**Log entry, crystals of two elements: mean nearest-neighbour distance, minimum optical phonon frequency and maximum zone-centre phonon frequency without LO shift**

What follows are 14 crystals of two elements with their mean nearest-neighbour distance, minimum optical phonon frequency and maximum zone-centre phonon frequency without LO shift. Every value comes from our own GFN1-xTB calculations in tblite.

| crystal | structure | mean nearest-neighbour distance (Å) | min. optical phonon at Γ (cm⁻¹) | max. phonon at Γ, no LO shift (cm⁻¹) |
|---|---|---|---|---|
| NiRu7 | Im-3m | 2.6730 | -249.08 | 128.78 |
| NbW6 | C2/m | 2.7657 | 86.30 | 255.34 |
| TaW6 | Fmmm | 2.7720 | 46.75 | 255.40 |
| Ge3Sn | P2/m | 2.4969 | 29.26 | 269.75 |
| NbW6 | Fmmm | 2.7785 | 44.20 | 280.71 |
| Si3Ge13 | P3m1 | 2.4872 | 28.39 | 320.39 |
| SiGe3 | P-3m1 | 2.4843 | 46.87 | 322.15 |
| SiGe3 | P6_3mc | 2.4790 | 43.74 | 322.78 |
| Si5Ge3 | Cmm2 | 2.4375 | 72.85 | 435.01 |
| SiGe | Pmna | 2.4421 | 64.56 | 437.97 |
| Si5Sn3 | Cmm2 | 2.4715 | 36.66 | 461.62 |
| Si5Sn | P31m | 2.4248 | 62.38 | 480.53 |
| Ge5C | P-62m | 2.1368 | 60.70 | 791.30 |
| BAs | P-6m2 | 1.9297 | -224.44 | 866.74 |

The mean nearest-neighbour distance ranges from 1.9297 Å for BAs up to 2.7785 Å for NbW6 (Fmmm). Crystals with a higher maximum zone-centre phonon frequency without LO shift tend to have a smaller mean nearest-neighbour distance, though this is a tendency and not a strict rule. Take NbW6 (Fmmm) (maximum zone-centre phonon frequency without LO shift 280.71 cm⁻¹, mean nearest-neighbour distance 2.7785 Å) and NiRu7 (maximum zone-centre phonon frequency without LO shift 128.78 cm⁻¹, mean nearest-neighbour distance 2.6730 Å). The first has the higher maximum zone-centre phonon frequency without LO shift, but its mean nearest-neighbour distance is larger, which goes against the trend. Read the minus signs in the frequency column as imaginary frequencies. A structure that shows one is not stable in this form, however reasonable it looks otherwise.